Distance to the site's neighbours and change in volume per atom in a set of point defects in crystals that contain sulfur

Calculations with rev-vdW-DF2, performed in VASP, provide the distance to the site's neighbours and change in volume per atom of the 10 point defects in crystals that contain sulfur tabulated below.

```
crystal   crystal structure                                                                defect  mean distance to neighbours (Å)  change in volume (%)
MoSeS                 P-3m1                                             N-doped, cell of 36 atoms                            2.018                −1.001
PdSeS                Pca2_1                                                               12.5% P                            2.350                −4.220
HfSnS4                P-3m1                                            Al-doped, cell of 24 atoms                            2.465                −2.767
In2SeS                P-6m2                                                               12.5% P                            2.511                −0.328
WMoS4                 P-6m2                                                                25% Cl                            2.569                 1.773
WMoSeS3                 R3m  As-doped, −1.5% biaxial strain in the (0001) plane, cell of 24 atoms                            2.574                −0.292
TiMoS4                  R3m                                            As-doped, cell of 24 atoms                            2.632                 0.107
NbWSe2S2              P-6m2                                            Br-doped, cell of 24 atoms                            2.641                 0.185
TaWTeS3                P3m1                                            Sb-doped, cell of 24 atoms                            2.651                 3.155
GeSnS2               Pmn2_1                                                                25% Bi                            2.816                 0.224
```

The distance to the site's neighbours ranges from 2.018 Å for N-doped MoSeS to 2.816 Å for GeSnS2 with 25% Bi. The change in volume per atom and the distance to the site's neighbours show a broad tendency to go together. Crystals with a larger change in volume per atom mostly also have a larger distance to the site's neighbours. Against this tendency, WMoS4 with 25% Cl has a larger change in volume per atom than As-doped TiMoS4 (1.773 % and 0.107 %) but a smaller distance to the site's neighbours (2.569 Å and 2.632 Å). Separating out the 5 crystals that contain selenium gives a mean distance to the site's neighbours of 2.419 Å for this subset and 2.627 Å for the others.